The table below lists the band gaps of 11 crystals of three elements, which we calculate with LDA in GPAW. The crystal structures come from an earlier relaxation with PBE. Unlike the other values, the mean atomic mass follows from the formula and requires no calculation.

| crystal | structure | band gap (eV) | mean atomic mass (u) |
|---|---|---|---|
| LaLuO3 | P3m1 | 3.96 | 72.38 |
| HfGeO4 | I4_1/a | 3.94 | 52.52 |
| LiTaO3 | R-3c | 3.09 | 47.18 |
| ZrTi3O8 | C222 | 2.17 | 30.23 |
| ScGaN2 | C2/m | 1.09 | 35.67 |
| ScCuS2 | P3m1 | 0.80 | 43.16 |
| ZnCdTe2 | P3m1 | 0.40 | 108.25 |
| AlGaBi2 | R3m | 0.00 | 128.67 |
| Pt4Si3Ge3 | P-6m2 | 0.00 | 108.25 |
| FePt2Ir | Heusler | 0.00 | 159.56 |
| CoAuSi2 | Pmn2_1 | 0.00 | 78.02 |

The 4 crystals that contain oxygen have a mean band gap of 3.29 eV, the others a mean of 0.33 eV. The table shows a general tendency for the band gap to decrease as the mean atomic mass increases, although not in every case. The tendency does not hold for LaLuO3 and ScGaN2. With 72.38 u against 35.67 u, LaLuO3 has the higher mean atomic mass, yet its band gap is larger: 3.96 eV against 1.09 eV.